# Computed change in volume per atom, substitution energy and distance to the site's neighbours for nickel-doped crystals

The table lists change in volume per atom, substitution energy and distance to the site's neighbours for 14 nickel-doped crystals, all calculated with MACE-MPA-0 in MACE 0.3.16.

```
crystal    crystal structure                      defect  change in volume (%)  substitution energy (eV)  mean distance to neighbours (Å)
SiC                     P3m1  Ni-doped, cell of 70 atoms                 -0.01                      3.02                             1.93
VMoN2               P6_3/mmc  Ni-doped, cell of 32 atoms                 -0.32                      2.45                             2.12
SiS2                   I-42d  Ni-doped, cell of 24 atoms                  2.29                      3.13                             2.17
ZnSnP2                 I-42d  Ni-doped, cell of 32 atoms                 -1.74                      0.29                             2.22
Cu2ZnSnS4                I-4  Ni-doped, cell of 32 atoms                 -1.45                      1.06                             2.23
AlAs             zinc blende  Ni-doped, cell of 32 atoms                 -0.57                      1.57                             2.31
Co                       fcc  Ni-doped, cell of 27 atoms                  0.07                     -0.02                             2.50
Al4CuIr                 I422  Ni-doped, cell of 24 atoms                 -1.35                      0.85                             2.53
MnCoSb          half-Heusler  Ni-doped, cell of 24 atoms                  0.31                     -0.37                             2.56
Al4RhIr               I4/mmm  Ni-doped, cell of 24 atoms                 -0.98                      0.90                             2.56
WSi2                  I4/mmm  Ni-doped, cell of 27 atoms                 -0.56                      0.79                             2.60
CoTe2                   Pnnm  Ni-doped, cell of 24 atoms                  0.71                      0.02                             2.62
Ti2Cu                 I4/mmm  Ni-doped, cell of 27 atoms                 -0.52                     -0.59                             2.77
TaSi2                 P6_422  Ni-doped, cell of 27 atoms                 -0.07                      0.40                             2.82
```

Ni-doped TaSi2 shows the largest distance to the site's neighbours here (2.82 Å), Ni-doped SiC the smallest (1.93 Å). In most cases, the substitution energy is lower where the distance to the site's neighbours is larger.

Against the trend, the substitution energy of Ni-doped Al4RhIr (0.90 eV) is higher than that of Ni-doped ZnSnP2 (0.29 eV), even though the distance to the site's neighbours of Ni-doped Al4RhIr is larger, 2.56 Å against 2.22 Å. Comparing Ni-doped WSi2 with Ni-doped Co gives a further exception: the distance to the site's neighbours is larger for Ni-doped WSi2 (2.60 Å) than for Ni-doped Co (2.50 Å), but the substitution energy is higher for Ni-doped WSi2 (0.79 eV) than for Ni-doped Co (-0.02 eV). The defects are neutral, and their energies are for atoms exchanged with the pure elements.